This page collects calculated substitution energy and distance to the site's neighbours for 15 hafnium-doped crystals. The calculations used PBEsol in VASP 6.6.1.

| crystal | crystal structure | defect | substitution energy (eV) | mean distance to neighbours (Å) |
|---|---|---|---|---|
| Li2NbBiO6 | R3 | Hf-doped, cell of 40 atoms | -6.71 | 2.08 |
| ZnO | wurtzite | Hf-doped, cell of 36 atoms | -2.62 | 1.97 |
| ZrO2 | Pca2_1 | Hf-doped, cell of 24 atoms | -0.34 | 2.14 |
| TaN | WC type | Hf-doped, cell of 36 atoms | -0.32 | 2.25 |
| ZrNb2CN2 | Immm | Hf-doped, cell of 30 atoms | -0.14 | 2.22 |
| Ti2PbC | P6_3/mmc | Hf-doped, cell of 32 atoms | 0.02 | 2.22 |
| ZrSiS | P4/nmm | Hf-doped, −2.4% biaxial strain in the (001) plane, cell of 24 atoms | 0.20 | 2.70 |
| ZrCoNiSi2 | I-4m2 | Hf-doped, cell of 25 atoms | 0.30 | 2.95 |
| TaAlO4 | Cmmm | Hf-doped, cell of 24 atoms | 0.31 | 2.05 |
| ZrCuSiAs | P4/nmm | Hf-doped, cell of 32 atoms | 0.33 | 2.76 |
| Ta | bcc | Hf-doped, cell of 32 atoms | 0.35 | 2.89 |
| Y4As2S3 | P-6m2 | Hf-doped, cell of 27 atoms | 1.40 | 2.46 |
| YSb | rock salt | Hf-doped, cell of 32 atoms | 1.54 | 2.95 |
| YZnCuP2 | P3m1 | Hf-doped, cell of 30 atoms | 1.60 | 2.98 |
| LaPd2Sb2 | P4/nmm | Hf-doped, cell of 30 atoms | 3.34 | 3.57 |

The substitution energy tends to follow the distance to the site's neighbours. Higher values of one mostly come with higher values of the other. An example against the trend: Hf-doped TaN has a distance to the site's neighbours of 2.25 Å, Hf-doped TaAlO4 one of 2.05 Å. The substitution energy of Hf-doped TaN is -0.32 eV, which is lower than 0.31 eV for Hf-doped TaAlO4. The tendency also fails for Hf-doped ZrCoNiSi2 and Hf-doped Y4As2S3. Hf-doped ZrCoNiSi2 has a larger distance to the site's neighbours than Hf-doped Y4As2S3 (2.95 Å vs. 2.46 Å). Its substitution energy, however, is lower than that of Hf-doped Y4As2S3 (0.30 eV vs. 1.40 eV). We treat the defects as neutral. Defect energies refer to exchange of atoms with the pure elements.